# Comparing crystals that contain niobium by density and bulk modulus

What follows is a set of 12 crystals that contain niobium, with the density and bulk modulus of each worked out by calculation with PBE in VASP.

```
crystal             density (g/cm³)  bulk modulus (GPa)
Ta2Nb3N5 (C2)                10.790                 323
NbN (I4_1md)                  8.116                 314
NbW2Mo3 (Cmm2)               12.743                 258
NbMo2 (Fmmm)                  9.576                 230
NbAlO4 (I4_1/a)               5.156                 204
Ta2NbSi6 (C222)               7.834                 182
Nb2AsP (Cm)                   7.198                 174
Sr2ZrNbO6 (P4/mmm)            5.412                 162
Nb3ZnNi (I4mm)                8.373                 160
TaNbP4 (Cm)                   6.857                 157
TaNbAg2O6 (R3)                7.768                 138
NbSi2O6 (C222)                2.705                  86
```

The bulk modulus spans the range from 86 GPa for NbSi2O6 to 323 GPa for Ta2Nb3N5. A higher density tends to go with a higher bulk modulus in this table. One pair that breaks the pattern is Nb3ZnNi and NbAlO4. Although Nb3ZnNi has a higher density (8.373 g/cm³, compared with 5.156 g/cm³ for NbAlO4), its bulk modulus is lower (160 GPa, compared with 204 GPa). The 4 crystals that contain oxygen have a mean bulk modulus of 148 GPa, against 225 GPa for the rest.

PBE usually gives volumes slightly larger than measured ones, and so densities that are slightly too low.